**Band gap and formation energy for a set of crystals of space group C2**

We calculated the band gap and formation energy for 7 crystals of space group C2 using PBEsol in VASP, and the results are gathered in the table. The mean atomic mass is not a calculated result. It follows directly from the chemical formula.

| crystal | band gap (eV) | mean atomic mass (u) | formation energy (eV/atom) |
|---|---|---|---|
| Si3SeO8 | 3.934 | 24.27 | -2.2499 |
| NaGaSiGeO6 | 3.524 | 28.94 | -2.2040 |
| Ti2SnO6 | 3.615 | 34.49 | -2.4736 |
| AlGa2InP4 | 1.535 | 50.64 | -0.3840 |
| Ti2Ta2NbVSi12 | 0.000 | 52.14 | -0.6281 |
| Cd2Ge2Bi2AsP | 0.000 | 111.74 | 0.1049 |
| In5CuTe8 | 0.149 | 118.46 | -0.2572 |

By and large, the formation energy and the mean atomic mass rise together here: where the formation energy is higher, the mean atomic mass is usually higher too. The trend does not hold for Si3SeO8 compared with Ti2SnO6. Although Si3SeO8 has the higher formation energy, -2.2499 eV/atom against -2.4736 eV/atom, its mean atomic mass of 24.27 u is lower than the 34.49 u of Ti2SnO6. Among these crystals, 3 contain oxygen. Their mean formation energy is -2.3092 eV/atom, while the rest have a mean formation energy of -0.2911 eV/atom.

As a rule, measured band gaps are larger than those obtained with PBEsol. Not every crystal here has been made, and these calculations cannot tell which ones can be. Some exist only on paper.